Using the unnamed code, we computed the longitudinal speed of sound, elastic constant C12, minimum optical phonon frequency and mean nearest-neighbour distance of 7 crystals that contain platinum at the PBEsol level. The results are listed in the table.

| crystal | structure | longitudinal speed of sound (km/s) | C12 (GPa) | min. optical phonon at Γ (cm⁻¹) | mean nearest-neighbour distance (Å) |
|---|---|---|---|---|---|
| PtAs2 | Pa-3 | 5.1 | 70 | 101 | 2.4475 |
| Ti2GaPt2Sb | I-42d | 4.8 | 126 | 93 | 2.5738 |
| AlCuPt2 | I-4m2 | 4.4 | 207 | 116 | 2.6469 |
| MgTiPt2 | P4/mmm | 4.6 | 91 | 78 | 2.7270 |
| Pt5Rh | P4/mmm | 4.5 | 208 | 54 | 2.7276 |
| Pt4GeTe5 | R-3m | 3.8 | 72 | 45 | 2.7548 |
| PaPt3 | P6_3/mmc | 4.1 | 194 | 56 | 2.8238 |

Of all entries, the longitudinal speed of sound is highest for PtAs2, at 5.1 km/s, and lowest for Pt4GeTe5, at 3.8 km/s. A larger mean nearest-neighbour distance is, for most of the crystals, accompanied by a lower longitudinal speed of sound. This trend is not without exceptions. MgTiPt2 has a larger mean nearest-neighbour distance than AlCuPt2 (2.7270 Å against 2.6469 Å), yet its longitudinal speed of sound is higher (4.6 km/s against 4.4 km/s).